The following table gives density, volume per atom and formation energy for 8 crystals of three elements. These are calculated values, obtained with VASP at the r2SCAN level.

| crystal | structure | density (g/cm³) | volume per atom (Å³) | formation energy (eV/atom) |
|---|---|---|---|---|
| TaMo5N6 | P3m1 | 8.540 | 12.068 | -0.352 |
| In4Ni7Au | P2/m | 10.492 | 14.075 | -0.076 |
| Zr7NiSi8 | Pm | 5.543 | 17.262 | -0.788 |
| SrMg2N2 | P-3m1 | 3.806 | 14.331 | -0.919 |
| BeCu3S4 | P-43m | 4.127 | 16.491 | -0.492 |
| Ag7Au2Sn3 | Amm2 | 10.666 | 19.527 | 0.099 |
| Sc2Ge2O7 | C2/m | 4.175 | 12.553 | -2.795 |
| AlIn3Se4 | Pm-3m | 5.903 | 24.168 | -0.472 |

AlIn3Se4 shows the largest volume per atom in the table, at 24.168 Å³, whilst TaMo5N6 shows the smallest, at 12.068 Å³. Comparing volume per atom with formation energy across the table shows no obvious pattern.